The table collects the calculated volume per atom and density of 9 crystals of two elements, obtained with PBE as implemented in VASP 6.6.1.

```
crystal  structure  volume per atom (Å³)  density (g/cm³)
AsTe2       P4/nmm                  29.4             6.22
InSe        P6/mmm                  28.2             5.72
Hf5F         P-43m                  24.3            10.37
ZnS           Cmcm                  20.7             3.91
LaC        WC type                  19.4             6.45
W3Si2       P4/mmm                  18.2            11.11
NaBe4       P4/mmm                  12.6             1.55
BeS      rock salt                  12.4             2.75
Ni2Ge     P6_3/mmc                  11.9             8.80
```

A clear correlation between volume per atom and density is not found in the present data. Density is obtained as the ratio of the mean atomic mass to the volume per atom. For masses in u and volumes in Å³, a factor of 1.6605 converts the result to g/cm³. Values of the volume per atom range from 11.9 Å³ for Ni2Ge to 29.4 Å³ for AsTe2. As is common for PBE, the calculated volumes are expected to be slightly too large and the densities slightly too small.